The table lists the mean nearest-neighbour distance and formation energy of 14 crystals that contain palladium, calculated with PBEsol in GPAW 26.7.0. Unlike the other columns, the mean atomic mass is determined by the composition alone and does not come from the calculations.

```
crystal         structure  mean nearest-neighbour distance (Å)  formation energy (eV/atom)  mean atomic mass (u)
Pd4Bi3Sb            P-6m2                               2.7864                      -0.353                 146.8
In3Au2Pd             P3m1                               2.7412                      -0.099                 140.8
AgPd2Bi           Heusler                               2.8418                      -0.204                 132.4
In3AuPd4            P-6m2                               2.7786                      -0.003                 120.9
InPd2Sn            P4/mmm                               2.8353                      -0.475                 111.6
HfPdSi               Pnma                               2.5525                      -1.021                 104.3
Pd3Pt2Si3Ge2         P3m1                               2.4492                      -0.232                  93.9
PdSe2                Pa-3                               2.4910                      -0.295                  88.1
FePd            NiAs type                               2.6452                       0.036                  81.1
Ti2NiPd3Ge3          Amm2                               2.5230                      -0.545                  76.8
MnCo2Pd            P2_1/m                               2.4155                       0.121                  69.8
PdSi          zinc blende                               2.3329                      -0.010                  67.3
Ni3Pd2RuSi3          Amm2                               2.3238                      -0.616                  63.8
PdF2               rutile                               2.0976                      -0.998                  48.1
```

At the upper end of the range of mean nearest-neighbour distance lies AgPd2Bi with 2.8418 Å. At the lower end lies PdF2 with 2.0976 Å. A tendency is seen for the mean nearest-neighbour distance to be larger where the mean atomic mass is higher.

Against this tendency, the mean nearest-neighbour distance of In3Au2Pd (2.7412 Å) is smaller than that of InPd2Sn (2.8353 Å), even though the mean atomic mass of In3Au2Pd (140.8 u) is higher than that of InPd2Sn (111.6 u). Another exception is given by Pd4Bi3Sb and AgPd2Bi. Although the mean atomic mass of Pd4Bi3Sb is higher than that of AgPd2Bi (146.8 u against 132.4 u), the mean nearest-neighbour distance of Pd4Bi3Sb is smaller (2.7864 Å against 2.8418 Å).